Point defects in crystals that contain lanthanum: maximum atomic spin moment and maximum gap near the Fermi level

This table holds calculated values of maximum atomic spin moment and maximum gap near the Fermi level for 9 point defects in crystals that contain lanthanum. The calculations used PBE and were run in Quantum ESPRESSO.

| crystal | crystal structure | defect | max. spin moment of an atom (μB) | max. gap near the Fermi level (eV) |
|---|---|---|---|---|
| LaCrO3 | R-3c | Fe-doped, cell of 30 atoms | 3.63 | 0.611 |
| Sr2LaFeO6 | R-3 | Na-doped, cell of 30 atoms | 2.32 | 0.682 |
| LaHO | P4/nmm | 6.25% N | 0.59 | 1.925 |
| LaCl3 | P6_3/m | Se-doped, cell of 24 atoms | 0.60 | 2.189 |
| LaLuSO2 | P3m1 | Ca-doped, +1.5% biaxial strain in the (0001) plane, cell of 35 atoms | 0.18 | 2.559 |
| LaAgO2 | P6_3/mmc | Ag vacancy, cell of 31 atoms | 0.10 | 2.984 |
| LaAlO3 | I4/mcm | Al vacancy, cell of 39 atoms | 0.20 | 3.530 |
| La5YO9 | P3m1 | La vacancy (site 2 of 5), cell of 44 atoms | 0.24 | 3.906 |
| LaYAlGaO6 | R3 | Ga vacancy, cell of 39 atoms | 0.29 | 4.589 |

- The maximum atomic spin moment is largest for Fe-doped LaCrO3 at 3.63 μB and smallest for the Ag vacancy in LaAgO2 at 0.10 μB.
- The maximum gap near the Fermi level and the maximum atomic spin moment tend to move in opposite directions. Where the maximum gap near the Fermi level is larger, the maximum atomic spin moment is mostly smaller.
- Compare the Ga vacancy in LaYAlGaO6 and Ca-doped LaLuSO2: the maximum gap near the Fermi level is 4.589 eV for the Ga vacancy in LaYAlGaO6 and 2.559 eV for Ca-doped LaLuSO2, while the maximum atomic spin moment is 0.29 μB and 0.18 μB. Against the tendency, the maximum atomic spin moment of the Ga vacancy in LaYAlGaO6 is larger.